Listed below are 8 crystals of space group P-6m2 with their mean nearest-neighbour distance and density, as computed with AM05 in SIESTA. The column of mean atomic mass depends only on the formula of each crystal, not on the calculations.

| crystal | mean atomic mass (u) | mean nearest-neighbour distance (Å) | density (g/cm³) |
|---|---|---|---|
| VGeH | 41.5 | 2.0747 | 6.69 |
| VMoN2 | 43.7 | 2.0878 | 7.93 |
| NbMoN2 | 54.2 | 2.1680 | 8.84 |
| VSnH | 56.9 | 2.1683 | 7.60 |
| TaMoN2 | 76.2 | 2.1763 | 12.40 |
| ZrHf5N6 | 89.0 | 2.2536 | 12.86 |
| TaInS2 | 90.0 | 2.5465 | 7.31 |
| Ba6LiBiN2 | 106.8 | 2.9194 | 5.04 |

The order of the crystals by mean atomic mass is identical to their order by mean nearest-neighbour distance, without exception. Of the crystals listed, Ba6LiBiN2 has the largest mean nearest-neighbour distance (2.9194 Å) and VGeH the smallest (2.0747 Å). The series VMoN2 2.0878 Å, NbMoN2 2.1680 Å, TaMoN2 2.1763 Å replaces one element by heavier members of its group, and the mean nearest-neighbour distance grows at each step.